The following table gives calculated values for 9 films that contain arsenic: the surface energy, mean nearest-neighbour distance, density of states near the Fermi level and work function, obtained with PBEsol in VASP.

```
crystal	crystal structure	film	surface energy (J/m²)	mean nearest-neighbour distance (Å)	DOS within 0.2 eV of the Fermi level (states/eV per atom)	work function (eV)
SrPd2As2(100)	P4/nmm	8.8 Å	0.9	2.61	0.507	3.98
Nb2AsP(010)	Imm2	8.5 Å	2.8	2.51	0.719	4.62
Al2SbAs(010)	Cm	7.9 Å	0.7	2.59	0.370	4.48
Co2W2BAs(100)	Pmn2_1	5.1 Å	2.9	2.16	0.904	4.76
MnCoAs(100)	Pmm2	12.4 Å	1.6	2.34	0.823	4.27
TaNbAsP(100)	Imm2	6.7 Å	2.6	2.47	0.516	4.80
RbZrFeAs2(100)	I-4m2	6.3 Å	1.0	2.68	0.654	3.65
GaNi2As(010)	Pmc2_1	5.7 Å	1.6	2.28	0.588	4.73
BaNi2As2(100)	I4/mmm	6.1 Å	0.9	2.49	0.698	3.42
```

Crystals with a higher surface energy tend to have a larger work function as well, though not without exception. The trend does not hold for RbZrFeAs2(100) and Al2SbAs(010). Although RbZrFeAs2(100) has the higher surface energy, 1.0 J/m² compared with 0.7 J/m², its work function of 3.65 eV is smaller than that of Al2SbAs(010), 4.48 eV.